For 16 crystals of space group R3 that contain arsenic, the table gives the volume per atom and formation energy. These are calculated values, obtained with PBE in VASP. The mean atomic mass is included for reference and follows from the formula, not from any calculation.

```
crystal        volume per atom (Å³)  formation energy (eV/atom)  mean atomic mass (u)
SrFeReAsO6                    13.33                       −1.58                  50.1
Er14CrSn2As12                 23.39                       −1.00                 121.7
Ho14Mn3As12                   22.23                       −1.05                 116.3
Al6SbAs4P                     24.05                       −0.43                  51.2
In6SbAs4P                     30.12                       −0.20                  95.1
Ti2Ni2As3F3                   19.61                       −1.20                  49.5
Al5InAsP5                     22.10                       −0.53                  40.0
BaCo2AsPO8                    13.06                       −1.74                  37.6
In6AsP5                       26.94                       −0.23                  76.6
Sr14Fe3As12                   29.21                       −0.91                  79.1
Na3AsH6O7                      9.84                       −1.36                  15.4
FeNi2AsO6                      9.75                       −1.00                  34.4
Li2BiAsO6                     11.53                       −1.38                  39.4
Ga6SbAs4P                     24.14                       −0.30                  72.6
Ga7Sb3As4                     26.34                       −0.25                  82.4
Li2TaAsO6                     10.78                       −2.09                  36.6
```

- The volume per atom spans from 9.75 Å³ for FeNi2AsO6 to 30.12 Å³ for In6SbAs4P.
- As a rule, the mean atomic mass is higher where the volume per atom is larger, with some exceptions.
- Compare In6AsP5 and Er14CrSn2As12. The volume per atom is larger for In6AsP5 (26.94 Å³ against 23.39 Å³), but the mean atomic mass of In6AsP5 is lower (76.6 u against 121.7 u), contrary to the trend.
- Sr14Fe3As12 and Ho14Mn3As12 also go against the tendency. The volume per atom of Sr14Fe3As12 is larger (29.21 Å³ against 22.23 Å³), but its mean atomic mass (79.1 u) is lower than that of Ho14Mn3As12 (116.3 u).
- A similar volume per atom does not mean a similar mean atomic mass. For Ho14Mn3As12 and Al5InAsP5 the volume per atom is 22.23 Å³ and 22.10 Å³, but the mean atomic mass is 116.3 u and 40.0 u.
- Along Al6SbAs4P 24.05 Å³, Ga6SbAs4P 24.14 Å³, In6SbAs4P 30.12 Å³, where one element moves down its group and the rest stays the same, the volume per atom goes up at every step.